**Films with (010) faces: calculated minimum direct gap, ionisation energy and electron affinity**

For 8 films with (010) faces, the minimum direct gap, ionisation energy and electron affinity were computed with LAK. The program used was VASP. The table summarises the results. The geometry of each crystal was fixed in advance by a relaxation with PBE.

```json
[
  {"crystal": "CaMgF4(010)", "crystal structure": "Cmmm", "film": "7.1 Å", "minimum direct gap (eV)": 6.49, "ionisation energy (eV)": 9.045, "electron affinity (eV)": 2.58},
  {"crystal": "MgSiN2(010)", "crystal structure": "Pna2_1", "film": "9.7 Å", "minimum direct gap (eV)": 3.61, "ionisation energy (eV)": 5.740, "electron affinity (eV)": 2.33},
  {"crystal": "ZrTiO4(010)", "crystal structure": "P2_12_12", "film": "10.3 Å", "minimum direct gap (eV)": 3.33, "ionisation energy (eV)": 7.111, "electron affinity (eV)": 3.78},
  {"crystal": "TaTlS3(010)", "crystal structure": "Pnma", "film": "7.1 Å", "minimum direct gap (eV)": 2.49, "ionisation energy (eV)": 6.343, "electron affinity (eV)": 3.85},
  {"crystal": "YScInN3(010)", "crystal structure": "–", "film": "7 Å, Y at the surface", "minimum direct gap (eV)": 1.92, "ionisation energy (eV)": 4.094, "electron affinity (eV)": 2.36},
  {"crystal": "CuAgS(010)", "crystal structure": "Cmcm", "film": "3.4 Å", "minimum direct gap (eV)": 1.82, "ionisation energy (eV)": 5.345, "electron affinity (eV)": 3.78},
  {"crystal": "AlGaIn2As4(010)", "crystal structure": "Cm", "film": "10.5 Å", "minimum direct gap (eV)": 1.39, "ionisation energy (eV)": 5.314, "electron affinity (eV)": 3.92},
  {"crystal": "Al2GaAs2P(010)", "crystal structure": "Imm2", "film": "6.0 Å", "minimum direct gap (eV)": 1.09, "ionisation energy (eV)": 5.690, "electron affinity (eV)": 4.73}
]
```

The electron affinity ranges from 2.33 eV for MgSiN2(010) to 4.73 eV for Al2GaAs2P(010). In most cases, a crystal whose minimum direct gap is larger has an electron affinity that is smaller. The trend does not hold for ZrTiO4(010) and YScInN3(010). Although the minimum direct gap of ZrTiO4(010) is larger (3.33 eV compared with 1.92 eV), its electron affinity of 3.78 eV is larger than the 2.36 eV of YScInN3(010).